This section looks at 10 crystals of space group R3m that contain antimony. For each of them, the volume per atom and formation energy were calculated with r2SCAN, using VASP.

\begin{tabular}{lrr}
\hline
crystal & volume per atom (Å³) & formation energy (eV/atom) \\
\hline
B5SbP2N2 & 10.522 & 0.14 \\
Nb2Cd3Sb3P & 26.920 & 0.11 \\
Bi7Sb & 36.090 & 0.00 \\
Al2Ga2InSb5 & 30.379 & -0.23 \\
AlIn6Sb7 & 34.383 & -0.24 \\
Ga5Sb2P3 & 23.521 & -0.32 \\
Ga5Sb2As2P & 24.632 & -0.32 \\
ZnInSbTe & 32.123 & -0.36 \\
Al4GaSb2As3 & 25.453 & -0.40 \\
Ti2CoRuSb2 & 17.973 & -0.59 \\
\hline
\end{tabular}

The formation energy and the volume per atom do not seem to be related in any clear way for these crystals. The 3 crystals that contain indium have a mean volume per atom of 32.295 Å³, while the others have a mean volume per atom of 23.587 Å³. The volume per atom ranges from 10.522 Å³ for B5SbP2N2 up to 36.090 Å³ for Bi7Sb. Whether all of these crystals can be made is not something these calculations can show. Some of them exist only on paper.